**Crystals of space group P-43m and their calculated elastic constant C44, mean nearest-neighbour distance and Young's modulus**

Listed below are 10 crystals of space group P-43m together with their elastic constant C44, mean nearest-neighbour distance and Young's modulus. These quantities were computed at the Stillinger-Weber level, and LAMMPS 22 Jul 2025 was used for all calculations.

<table>
<tr><th>crystal</th><th>C44 (GPa)</th><th>mean nearest-neighbour distance (Å)</th><th>Young's modulus (GPa)</th></tr>
<tr><td>ZnCd3S4</td><td>43.4</td><td>2.439</td><td>96.5</td></tr>
<tr><td>Cd3HgS4</td><td>42.0</td><td>2.528</td><td>92.4</td></tr>
<tr><td>Zn4TeSe3</td><td>38.8</td><td>2.494</td><td>85.6</td></tr>
<tr><td>ZnCd3Se4</td><td>36.5</td><td>2.537</td><td>80.2</td></tr>
<tr><td>Zn3CdSe4</td><td>35.0</td><td>2.481</td><td>79.7</td></tr>
<tr><td>Cd3HgSe4</td><td>32.3</td><td>2.622</td><td>71.0</td></tr>
<tr><td>Hg4SeS3</td><td>27.5</td><td>2.552</td><td>60.8</td></tr>
<tr><td>Zn3CdTe4</td><td>25.2</td><td>2.667</td><td>57.2</td></tr>
<tr><td>Hg4TeSe3</td><td>21.1</td><td>2.661</td><td>46.7</td></tr>
<tr><td>CdHg3Te4</td><td>19.0</td><td>2.798</td><td>42.0</td></tr>
</table>

The largest mean nearest-neighbour distance in the table is found for CdHg3Te4 (2.798 Å), and the smallest for ZnCd3S4 (2.439 Å). Crystals with a higher Young's modulus tend to have a smaller mean nearest-neighbour distance. An exception is found for Cd3HgS4 and Zn3CdSe4. The Young's modulus of Cd3HgS4 is higher (92.4 GPa against 79.7 GPa), yet its mean nearest-neighbour distance is larger (2.528 Å against 2.481 Å).